Density and mean nearest-neighbour distance for crystals of space group P2/c

We calculated the density and mean nearest-neighbour distance of 13 crystals of space group P2/c with MACE-MPA-0, using MACE, and the results are listed below.

\begin{tabular}{lrr}
\hline
crystal & density (g/cm³) & mean nearest-neighbour distance (Å) \\
\hline
Mg3Sn3Se2S4 & 4.3 & 2.682 \\
MgZnPbN2 & 7.3 & 2.222 \\
TaBiO4 & 9.0 & 2.025 \\
LaNbO4 & 5.8 & 2.015 \\
YNbO4 & 5.3 & 1.995 \\
YTaO4 & 7.3 & 1.993 \\
ScNbO4 & 4.6 & 1.966 \\
MnCrB2 & 6.6 & 1.949 \\
ZnTeO4 & 6.1 & 1.944 \\
FeNiB2 & 7.2 & 1.943 \\
GeSnO4 & 6.5 & 1.928 \\
ZrGe3O8 & 5.1 & 1.924 \\
CuWO4 & 7.4 & 1.899 \\
\hline
\end{tabular}

Knowing the density of one of these crystals tells you little about its mean nearest-neighbour distance. Among these crystals, TaBiO4 has the highest density (9.0 g/cm³) and Mg3Sn3Se2S4 the lowest (4.3 g/cm³). The series ScNbO4 4.6 g/cm³, YNbO4 5.3 g/cm³, LaNbO4 5.8 g/cm³ shows a steady rise in density as one element moves down its group. The mean density is 5.2 g/cm³ for the 3 crystals that contain niobium and 6.7 g/cm³ for all others.